Calculated data: minimum optical phonon frequency, maximum zone-centre phonon frequency without LO shift and volume per atom of 6 crystals of space group P3m1 that contain sulfur. Method: PBE+D3(BJ). Program: VASP 6.6.1.

```
crystal   min. optical phonon at Γ (cm⁻¹)  max. phonon at Γ, no LO shift (cm⁻¹)  volume per atom (Å³)
Hf3Se5S                                20                                 302.4                23.761
CrWSe2S2                               32                                 455.4                17.754
TaSeS                                 154                                 357.5                19.770
ZrSeS                                 115                                 309.4                23.081
ScInCS                                 76                                 615.5                20.481
ZrAg2WS4                              −30                                 425.0                18.164
```

The volume per atom of Hf3Se5S is 23.761 Å³, the largest here. The volume per atom of CrWSe2S2 is 17.754 Å³, the smallest here. The volume per atom mostly runs against the maximum zone-centre phonon frequency without LO shift. A higher maximum zone-centre phonon frequency without LO shift tends to mean a smaller volume per atom. ScInCS goes against this: its maximum zone-centre phonon frequency without LO shift is higher than that of ZrAg2WS4 (615.5 cm⁻¹ against 425.0 cm⁻¹), yet its volume per atom is larger (20.481 Å³ against 18.164 Å³).

Negative frequencies in the table are imaginary frequencies. Where one appears, the structure is not stable in this form.